Band gaps of crystals that contain sulfur

We calculated the band gaps of 6 crystals that contain sulfur with HISS, using the unnamed code. The table collects the results. All structures were first relaxed with HSE06. The calculations here then started from them. Mean atomic mass is given for reference. It is determined by the formula, not computed.

| crystal | structure | mean atomic mass (u) | band gap (eV) |
|---|---|---|---|
| MgS | NiAs type | 28.18 | 5.078 |
| MgS | zinc blende | 28.18 | 5.095 |
| HfS2 | P4_2/nmc | 80.87 | 1.835 |
| Zn3HgS4 | P3m1 | 65.62 | 2.328 |
| MgS | rock salt | 28.18 | 4.416 |
| MgS | wurtzite | 28.18 | 5.091 |

Crystals with a higher mean atomic mass mostly have a smaller band gap. The band gap ranges from 1.835 eV for HfS2 up to 5.095 eV for MgS (zinc blende).